# A table of crystals that contain oxygen with their band gap and elastic constant C33

The table covers 10 crystals that contain oxygen. Its columns give the band gap and elastic constant C33, computed with PBEsol in the unnamed code.

| crystal | band gap (eV) | C33 (GPa) |
|---|---|---|
| Al2O3 (R-3) | 5.81 | 338.55 |
| CaTi2SnO6 (P4/mmm) | 1.53 | 337.50 |
| SrTi2SnO6 (P4/mmm) | 1.48 | 333.49 |
| SrCaSn2O6 (P4/mmm) | 1.54 | 315.98 |
| MgSnO3 (R-3) | 2.74 | 226.99 |
| NbInO4 (I-4m2) | 2.02 | 177.15 |
| SnPb3O6 (R-3) | 0.86 | 157.05 |
| ZrNbSn2O6 (R3m) | 0.00 | 150.96 |
| SiGePb6O2 (P4/mmm) | 0.00 | 112.82 |
| VCdO3 (P4mm) | 0.00 | 59.76 |

Here elastic constant C33 and band gap mostly rise together. A higher elastic constant C33 usually comes with a larger band gap. CaTi2SnO6 is an exception. Its elastic constant C33 is higher than that of MgSnO3 (337.50 GPa against 226.99 GPa). Yet its band gap is smaller: 1.53 eV against 2.74 eV. Likewise, compare SrTi2SnO6 with NbInO4. With 333.49 GPa, SrTi2SnO6 has the higher elastic constant C33, while NbInO4 has 177.15 GPa. Still, the band gap of SrTi2SnO6 is smaller: 1.48 eV, whereas NbInO4 has 2.02 eV. As a rule, PBEsol underestimates band gaps compared with measurement.